# Volume per atom, maximum atomic spin moment and degree of spin polarisation near the Fermi level of crystals that contain cobalt

Here we have 17 crystals that contain cobalt. For each one, the volume per atom, maximum atomic spin moment and degree of spin polarisation near the Fermi level were calculated with PBEsol in Quantum ESPRESSO.

| crystal | volume per atom (Å³) | max. spin moment of an atom (μB) | degree of spin polarisation (%) |
|---|---|---|---|
| MnFe3CoPd3 (P-4m2) | 12.9 | 3.233 | 62.80 |
| MnFe3Co2Pt2 (Pmmm) | 12.4 | 2.985 | 21.96 |
| MnCo4Ni3 (P-4m2) | 10.6 | 2.975 | 38.34 |
| Fe2CoPt2Ir3 (Pmm2) | 13.3 | 2.962 | 11.30 |
| MnFeCoSn (F-43m) | 12.7 | 2.814 | 63.25 |
| Fe3Co3Pt2 (Pmmm) | 12.1 | 2.785 | 55.67 |
| Fe2Co3Pt (Cmmm) | 11.7 | 2.764 | 66.32 |
| CoPd (CsCl type) | 12.9 | 2.025 | 88.18 |
| CoNi2Ag3 (Cm) | 13.8 | 1.829 | 76.99 |
| CoCu3Ag (I4mm) | 12.2 | 1.660 | 59.83 |
| Co2NiCu2 (Immm) | 10.7 | 1.650 | 61.20 |
| Co2Cu3 (Immm) | 11.0 | 1.644 | 68.16 |
| CoCu2 (fluorite) | 13.2 | 1.534 | 78.81 |
| CoRu (CsCl type) | 12.0 | 1.419 | 50.56 |
| Co2PtGe (Heusler) | 12.5 | 1.278 | 60.79 |
| CdCoAs (P4/nmm) | 16.1 | 0.736 | 12.34 |
| La2ZrCoO6 (P4/mmm) | 12.5 | 0.400 | 21.48 |

In the table, CdCoAs has the largest volume per atom. That value is 16.1 Å³. At the other end sits MnCo4Ni3, with 10.6 Å³. Put the maximum atomic spin moment next to the volume per atom. No clear pattern shows up in this set. MnCo4Ni3 and Fe2CoPt2Ir3 almost match in maximum atomic spin moment: 2.975 μB against 2.962 μB. In volume per atom they differ clearly: 10.6 Å³ against 13.3 Å³.